Calculated density of states near the Fermi level and work function of films that contain molybdenum

Using the unnamed code with r2SCAN, we calculated the density of states near the Fermi level and work function of 11 films that contain molybdenum. The results are tabulated here. All structures had previously been relaxed at the PBEsol level.

```
crystal	crystal structure	film	DOS within 0.2 eV of the Fermi level (states/eV per atom)	work function (eV)
HfMoAs2(010)	Imm2	7.1 Å	0.65	4.48
Ta6Mo(001)	C2/m	21.7 Å	1.02	3.77
Mo5As4(110)	I4/m	6.8 Å	0.77	4.22
TiNi2Pt2Mo(010)	Cm	6.8 Å	1.00	4.49
TiAlMoC(11-20)	P-3m1	4.5 Å	0.63	3.82
VMoN2(11-20)	P-6m2	5.6 Å	0.59	3.82
TaWMo(100)	Fmm2	4.8 Å	1.27	3.98
TaWMo3(010)	Cm	4.5 Å	1.05	4.51
Ta5Re2W5Mo3(100)	–	8 Å, Re at the surface	0.95	4.11
TiCoMo(010)	Ima2	11.7 Å	1.10	3.65
TaWMoP3(11-20)	P3m1	8.1 Å	0.67	4.47
```

The largest work function in the table belongs to TaWMo3(010) (4.51 eV), the smallest to TiCoMo(010) (3.65 eV). Within this table, density of states near the Fermi level gives little indication of work function.